### Crystals that contain fluorine compared by minimum direct gap, volume per atom and formation energy

For 16 crystals that contain fluorine, the minimum direct gap, volume per atom and formation energy were calculated with PBEsol, using GPAW 26.7.0. The results are collected in the table that follows.

| crystal | minimum direct gap (eV) | volume per atom (Å³) | formation energy (eV/atom) |
|---|---|---|---|
| SrBrF (P4/nmm) | 5.0 | 21.274 | -3.174 |
| Na4TiSiF12 (R-3m) | 5.1 | 12.533 | -3.051 |
| KNa2AlF6 (Fm-3m) | 5.3 | 15.100 | -2.974 |
| SrZnF4 (P4/mmm) | 4.1 | 13.012 | -2.955 |
| Rb4TiPtF12 (P-3m1) | 2.7 | 16.077 | -2.714 |
| Cs2NaBiF6 (P4/mmm) | 3.2 | 19.904 | -2.595 |
| Cs2NaF3 (P-3m1) | 5.6 | 21.334 | -2.580 |
| TaTlF8 (Amm2) | 2.2 | 13.738 | -2.577 |
| RbKZn2F6 (P4/mmm) | 5.2 | 13.570 | -2.542 |
| ZrNF (half-Heusler) | 3.7 | 11.271 | -2.407 |
| K2PtF4 (P4/mmm) | 1.8 | 18.085 | -2.085 |
| BaZnCl2F2 (R-3m) | 3.2 | 22.982 | -2.059 |
| InTl2BiF6 (Fm-3m) | 1.3 | 20.701 | -1.854 |
| KCdCO3F (P-6m2) | 2.0 | 13.770 | -1.771 |
| NiF2 (P4_2/mnm) | 1.1 | 10.905 | -1.598 |
| TlHClF (Ima2) | 2.6 | 20.257 | -1.278 |

Among these crystals, Cs2NaF3 has the largest minimum direct gap, at 5.6 eV, and NiF2 the smallest, at 1.1 eV. Where the formation energy is higher, the minimum direct gap is generally smaller. The tendency does not hold everywhere. For Cs2NaF3, the formation energy is -2.580 eV/atom, above the -3.174 eV/atom of SrBrF, but the minimum direct gap of Cs2NaF3, 5.6 eV, is larger than that of SrBrF, 5.0 eV. Separating out the 4 crystals that contain sodium gives an average minimum direct gap of 4.8 eV for this group and 2.9 eV for all others. Although their formation energies are almost equal (-2.580 eV/atom for Cs2NaF3, -2.577 eV/atom for TaTlF8), the two differ markedly in minimum direct gap, at 5.6 eV and 2.2 eV.